This table collects calculated bulk modulus and transverse speed of sound for 12 crystals that contain selenium, obtained with Stillinger-Weber as implemented in LAMMPS 22 Jul 2025. No calculation is needed for the mean atomic mass, which is determined by the formula.

\begin{tabular}{lrrr}
\hline
crystal & mean atomic mass (u) & bulk modulus (GPa) & transverse speed of sound (km/s) \\
\hline
ZnHgSe2 (R3m) & 106.0 & 59 & 1.80 \\
CdHgTeSe (R3m) & 129.9 & 47 & 1.67 \\
Zn6Te5Se (C2) & 92.4 & 60 & 2.05 \\
ZnCdHgSe3 (P3m1) & 102.5 & 57 & 1.98 \\
Cd6Te2SeS3 (Pmm2) & 92.1 & 52 & 2.30 \\
Cd3Hg3Te3SeS2 (Cm) & 122.1 & 50 & 1.73 \\
Zn2HgSeS2 (Cm) & 79.1 & 75 & 2.23 \\
Zn2CdHgTe2Se2 (Pc) & 107.1 & 54 & 1.92 \\
Hg4Te3Se (R3m) & 158.0 & 44 & 1.37 \\
Cd5Te3SeS (Pm) & 105.6 & 48 & 2.06 \\
Hg6Se5S (R3) & 135.9 & 54 & 1.55 \\
Zn4TeSe2S (Pm) & 72.4 & 79 & 2.59 \\
\hline
\end{tabular}

Of all entries, Zn4TeSe2S has the highest transverse speed of sound (2.59 km/s) and Hg4Te3Se the lowest (1.37 km/s). There is a tendency for the transverse speed of sound to be lower where the mean atomic mass is higher. One case against the tendency: Cd6Te2SeS3, with a higher mean atomic mass than Zn2HgSeS2 (92.1 u against 79.1 u), has a transverse speed of sound of 2.30 km/s, which is higher than the 2.23 km/s of Zn2HgSeS2. Split by whether they contain mercury, the crystals give mean values of transverse speed of sound of 1.78 km/s for the 8 that do and 2.25 km/s for those that do not.